Crystals of space group P-6m2 that contain nitrogen compared by Young's modulus and lattice parameter a

Below are Young's modulus and lattice parameter a for 16 crystals of space group P-6m2 that contain nitrogen. All numbers come from PET-OMat-S calculations run in UPET 0.3.1.

```
crystal,Young's modulus (GPa),a (Å)
YAlN2,107.45,3.7438
Sc2Mn2N3Cl3,57.18,3.5606
TiWSN,129.96,3.2125
Zr3HfN4,350.33,3.1818
Ti2BrN,238.66,3.1086
ZrTa2N3,331.87,3.0083
TaNbGa2N4,417.09,2.9948
TaNb4N5,527.58,2.9724
Nb5VN6,405.44,2.9710
TiNb3N4,483.55,2.9615
HfW5N6,361.34,2.9527
Hf2W3N5,374.75,2.9405
Nb4VN5,505.30,2.9397
Ta2Nb2VN5,520.98,2.9330
W5MoN6,358.91,2.8537
V5W2N7,551.56,2.7918
```

The lattice parameter a ranges from 2.7918 Å for V5W2N7 to 3.7438 Å for YAlN2. Sorting by Young's modulus puts the crystals roughly, but not strictly, in order of falling lattice parameter a. Compare TaNb4N5 with W5MoN6. The Young's modulus of TaNb4N5 is 527.58 GPa, that of W5MoN6 358.91 GPa, and yet the lattice parameter a of TaNb4N5 (2.9724 Å) is larger than that of W5MoN6 (2.8537 Å). These calculations say nothing about whether every crystal here can be made. Several may exist only on paper.